## Formation energy and elastic constant C11 in a set of crystals of space group P4/mcc

Using MACE with MACE-MPA-0, the formation energy and elastic constant C11 of 7 crystals of space group P4/mcc were calculated, and they are listed in the following table.

| crystal | formation energy (eV/atom) | C11 (GPa) |
|---|---|---|
| Mn4CoP | -0.0710 | 244.81 |
| CoW4P | -0.0834 | 424.31 |
| Nb4WSi | -0.1301 | 225.14 |
| Nb4VSi | -0.1725 | 184.75 |
| TaTe4 | -0.3101 | 84.14 |
| NbTe4 | -0.3897 | 91.95 |
| TaI4 | -0.5124 | 8.76 |

As a tendency, the elastic constant C11 increases with the formation energy, so crystals with a higher formation energy mostly show a higher elastic constant C11. The tendency does not hold for Mn4CoP and CoW4P. Although the formation energy of Mn4CoP is higher (-0.0710 eV/atom against -0.0834 eV/atom), its elastic constant C11 is lower (244.81 GPa against 424.31 GPa). The highest formation energy belongs to Mn4CoP, at -0.0710 eV/atom, while TaI4 has the lowest, at -0.5124 eV/atom.